The values in the table are computed ones: the formation energies of 13 crystals of space group I-4m2, from PBE runs in Quantum ESPRESSO 7.5. We list the mean atomic mass as well, but it is fixed by the formula and not computed in these runs.

| crystal | formation energy (eV/atom) | mean atomic mass (u) |
|---|---|---|
| PbSb | 0.06 | 164.5 |
| SiGe5 | 0.01 | 65.2 |
| TiIrO4 | -1.72 | 50.7 |
| ZrSi2Ge3 | 0.24 | 60.9 |
| TiVO4 | -2.67 | 27.1 |
| AlGa2SbP2 | -0.34 | 58.4 |
| Al2Ga3Sb5 | -0.16 | 87.2 |
| Hg5Te2S3 | -0.11 | 135.4 |
| GaSb2P3 | 0.17 | 67.7 |
| HfTiO4 | -3.28 | 48.4 |
| Ga3In2P5 | -0.33 | 59.4 |
| B3PN2 | -0.49 | 15.2 |
| AlIn2As2P | -0.31 | 72.9 |

ZrSi2Ge3 has the highest formation energy in the table, at 0.24 eV/atom, and HfTiO4 has the lowest formation energy, at -3.28 eV/atom. A higher mean atomic mass is usually found in the crystals with a higher formation energy, although not in every case. An example that breaks the trend is ZrSi2Ge3, which has a higher formation energy than Al2Ga3Sb5 (0.24 eV/atom and -0.16 eV/atom) but a mean atomic mass that is lower (60.9 u and 87.2 u). The 3 crystals that contain oxygen have a mean formation energy of -2.56 eV/atom, the others one of -0.13 eV/atom.